## Calculated effective electron mass, minimum direct gap and effective hole mass of sheets that contain indium

The table lists the effective electron mass, minimum direct gap and effective hole mass of 9 sheets that contain indium, calculated with LDA in SIESTA 5.4.2. Before these calculations, the structures were relaxed with r2SCAN+D3(BJ).

| crystal | form | electron mass (mₑ) | minimum direct gap (eV) | hole mass (mₑ) |
|---|---|---|---|---|
| GaInSe2 | single layer | 0.1 | 1.64 | 3.2 |
| InTe | single layer | 0.1 | 1.51 | 3.2 |
| In2TeSe | single layer | 0.2 | 1.44 | 3.8 |
| GaIn3Te4 | single layer | 0.2 | 1.42 | 3.0 |
| InSe | 4 layers | 0.3 | 1.37 | 1.0 |
| Ga3InSe4 | 2 layers | 0.1 | 1.30 | 2.3 |
| In2Se3 | single layer | 0.2 | 1.28 | 0.4 |
| Ga3In3Te2Se4 | 2 layers | 0.1 | 1.03 | 2.1 |
| In2SeS | 3 layers | 0.2 | 0.90 | 2.8 |

No crystal here exceeds GaInSe2 in minimum direct gap, and none falls below In2SeS. The minimum direct gap and the effective hole mass mostly rise together: crystals with a larger minimum direct gap usually show a larger effective hole mass.

Compare InSe and In2SeS: the first has the larger minimum direct gap, 1.37 eV against 0.90 eV, but its effective hole mass is smaller, 1.0 mₑ against 2.8 mₑ. A nearly equal minimum direct gap, 1.30 eV for Ga3InSe4 and 1.28 eV for In2Se3, does not mean a similar effective hole mass. The values are 2.3 mₑ and 0.4 mₑ.